Crystals of four elements: density, volume per atom and Young's modulus

This brief covers 12 crystals of four elements. Their density, volume per atom and Young's modulus were calculated with PET-MAD-S 1.6, run in UPET 0.3.1.

\begin{tabular}{lrrr}
\hline
crystal & density (g/cm³) & volume per atom (Å³) & Young's modulus (GPa) \\
\hline
CaMgCuS3 (P-62m) & 2.996 & 20.701 & 18 \\
K4HgAsP (R3m) & 2.985 & 36.782 & 19 \\
CaZnCdSb2 (P3m1) & 5.606 & 27.334 & 55 \\
AlInBiP (Pmm2) & 5.561 & 28.500 & 65 \\
Al2Ga3Sb3P2 (Imm2) & 4.533 & 25.289 & 89 \\
Al3Ga2As4P (I-4m2) & 4.085 & 22.400 & 103 \\
GaBAsP (P3m1) & 4.609 & 16.791 & 166 \\
TaNb3VN5 (R3m) & 9.287 & 10.383 & 233 \\
YSc2AlN4 (Cm) & 4.753 & 11.434 & 276 \\
TiW2MoSi5 (Cm) & 8.678 & 13.860 & 312 \\
Zr3Hf3C2N4 (Amm2) & 10.087 & 12.199 & 367 \\
ZrNbCN (P3m1) & 7.460 & 11.694 & 405 \\
\hline
\end{tabular}

The Young's modulus of ZrNbCN is the highest in the table, at 405 GPa, and that of CaMgCuS3 the lowest, at 18 GPa. Where the Young's modulus is higher, the volume per atom is mostly smaller.

For AlInBiP and CaMgCuS3 the order is different: AlInBiP has the higher Young's modulus (65 GPa versus 18 GPa), while its volume per atom (28.500 Å³) is larger than that of CaMgCuS3 (20.701 Å³). The 4 crystals that contain nitrogen have a mean Young's modulus of 320 GPa, against 103 GPa for the others.

Calculations of this kind do not show whether all of these crystals can be made, and some exist only on paper.